## Distance to the site's neighbours and maximum gap near the Fermi level across point defects in crystals that contain silicon

This covers 7 point defects in crystals that contain silicon. The distance to the site's neighbours and maximum gap near the Fermi level in the table were all obtained from PBE calculations in the unnamed code.

```
crystal    crystal structure                      defect  mean distance to neighbours (Å)  max. gap near the Fermi level (eV)
ZrHfSi2O8              I-4m2  Ta-doped, cell of 48 atoms                           2.1815                               4.007
ScInSi2O7                 C2  Cd-doped, cell of 44 atoms                           2.3536                               3.466
Si5GeN8                   Pm   S-doped, cell of 42 atoms                           2.1423                               3.166
Si3GeO8                 P2/m   F-doped, cell of 48 atoms                           1.9889                               3.147
SiC                   P6_3mc                     4.17% P                           1.8440                               1.741
LiSiNO                Pca2_1  Mn-doped, cell of 32 atoms                           2.1107                               1.423
HfSi5C6                   Pm   N-doped, cell of 24 atoms                           1.9633                               0.991
```

Crystals with a larger distance to the site's neighbours mostly have a larger maximum gap near the Fermi level as well, though not in every case. It doesn't hold for Cd-doped ScInSi2O7 and Ta-doped ZrHfSi2O8. With 2.3536 Å against 2.1815 Å, Cd-doped ScInSi2O7 has the larger distance to the site's neighbours of the two, yet its maximum gap near the Fermi level (3.466 eV) is smaller than that of Ta-doped ZrHfSi2O8 (4.007 eV). For the 4 crystals that contain oxygen, the mean distance to the site's neighbours is 2.1587 Å. For all the others it is 1.9832 Å.